The table lists the density and volume per atom of 17 crystals that contain silicon, as calculated with SevenNet-0 in SevenNet 0.13.0. No calculation is involved in the mean atomic mass, which is given by the formula of each crystal.

\begin{tabular}{lrrr}
\hline
crystal & density (g/cm³) & volume per atom (Å³) & mean atomic mass (u) \\
\hline
TlPt5Si (P4/mmm) & 17.1 & 16.72 & 173 \\
Pt6SiGe2 (P-6) & 15.8 & 15.68 & 149 \\
CeAu2Si2 (I4/mmm) & 10.2 & 19.27 & 118 \\
SiGe4Sn3 (P3m1) & 5.0 & 27.78 & 84 \\
SiGe6Sn (P3m1) & 4.9 & 24.68 & 73 \\
Ba2Si3Ge (C222) & 4.4 & 26.87 & 72 \\
HfTiTa2Si8 (P2) & 7.5 & 15.02 & 68 \\
Hf2SiN4 (Cc) & 8.9 & 11.81 & 63 \\
Si2GeSn (P31m) & 4.2 & 24.70 & 62 \\
Ti2Si3Sn2C3 (R3m) & 4.7 & 15.88 & 45 \\
Si6Ge5C (Cm) & 3.9 & 19.47 & 45 \\
Zn4SiGeSn2N8 (P1) & 5.9 & 12.56 & 44 \\
Co2RuSi6 (P-3m1) & 5.3 & 13.61 & 43 \\
Si13Ge3 (Cm) & 2.9 & 20.95 & 36 \\
Si7Ge (R3) & 2.9 & 19.11 & 34 \\
ZrSiO4 (Pmma) & 2.1 & 23.74 & 31 \\
TiSiO4 (P-3m1) & 1.9 & 20.60 & 23 \\
\hline
\end{tabular}

The density ranges from 1.9 g/cm³ for TiSiO4 to 17.1 g/cm³ for TlPt5Si. In most cases, the density is higher where the mean atomic mass is higher. An exception is formed by Ba2Si3Ge and Zn4SiGeSn2N8: Ba2Si3Ge has the higher mean atomic mass (72 u against 44 u), yet its density is lower (4.4 g/cm³ against 5.9 g/cm³). The lower density of Ba2Si3Ge relative to Zn4SiGeSn2N8 is due to the larger volume per atom of Ba2Si3Ge, 26.87 Å³ as opposed to 12.56 Å³, which more than offsets its heavier atoms.